## Computed density and volume per atom of crystals that contain aluminium

Here 9 crystals that contain aluminium are listed with density and volume per atom. These values were calculated in UPET 0.3.1 with PET-OMat-S. No calculation enters the mean atomic mass. It is fixed by the composition.

<table>
<tr><th>crystal</th><th>structure</th><th>mean atomic mass (u)</th><th>density (g/cm³)</th><th>volume per atom (Å³)</th></tr>
<tr><td>AlIn2SbAs2</td><td>I-4m2</td><td>88</td><td>4.956</td><td>29.50</td></tr>
<tr><td>Al2AsP</td><td>Pmn2_1</td><td>40</td><td>2.997</td><td>22.15</td></tr>
<tr><td>AlGa4Sb3N2</td><td>R3m</td><td>70</td><td>5.249</td><td>22.12</td></tr>
<tr><td>SrAl2Ga2</td><td>I4/mmm</td><td>56</td><td>4.353</td><td>21.44</td></tr>
<tr><td>TbYAl4</td><td>P6/mmm</td><td>59</td><td>4.682</td><td>21.03</td></tr>
<tr><td>YAl2Ru3</td><td>P6/mmm</td><td>74</td><td>7.252</td><td>17.02</td></tr>
<tr><td>Al3Pd5</td><td>Pbam</td><td>77</td><td>8.689</td><td>14.65</td></tr>
<tr><td>Ta3Al2W3C4</td><td>P-3m1</td><td>100</td><td>12.741</td><td>12.99</td></tr>
<tr><td>ScAlSb2O6</td><td>C2/m</td><td>41</td><td>5.307</td><td>12.87</td></tr>
</table>

In most pairs of crystals, the one with the larger volume per atom has the lower density. One exception is AlIn2SbAs2. Its volume per atom of 29.50 Å³ exceeds the 21.44 Å³ of SrAl2Ga2. Its density, 4.956 g/cm³, is nevertheless higher than the 4.353 g/cm³ of SrAl2Ga2.

Density is mean atomic mass over volume per atom. For AlIn2SbAs2 the volume per atom is larger than for SrAl2Ga2. Its mean atomic mass is also larger, 88 u against 56 u. The heavier atoms make AlIn2SbAs2 the denser of the two. AlGa4Sb3N2 and TbYAl4 likewise run against the tendency. The volume per atom of AlGa4Sb3N2, 22.12 Å³, is larger than that of TbYAl4, 21.03 Å³. The density of AlGa4Sb3N2, 5.249 g/cm³, is still higher than that of TbYAl4, 4.682 g/cm³. AlGa4Sb3N2 is denser than TbYAl4 despite its larger volume per atom. The reason is the mean atomic mass. It is 70 u for AlGa4Sb3N2 and 59 u for TbYAl4. Density equals this mass divided by the volume per atom. Of the crystals in the table, AlIn2SbAs2 has the largest volume per atom, at 29.50 Å³. The smallest volume per atom belongs to ScAlSb2O6, at 12.87 Å³. For Ta3Al2W3C4 the volume per atom is 12.99 Å³, close to the 12.87 Å³ of ScAlSb2O6. The density of Ta3Al2W3C4, 12.741 g/cm³, differs clearly from the 5.307 g/cm³ of ScAlSb2O6.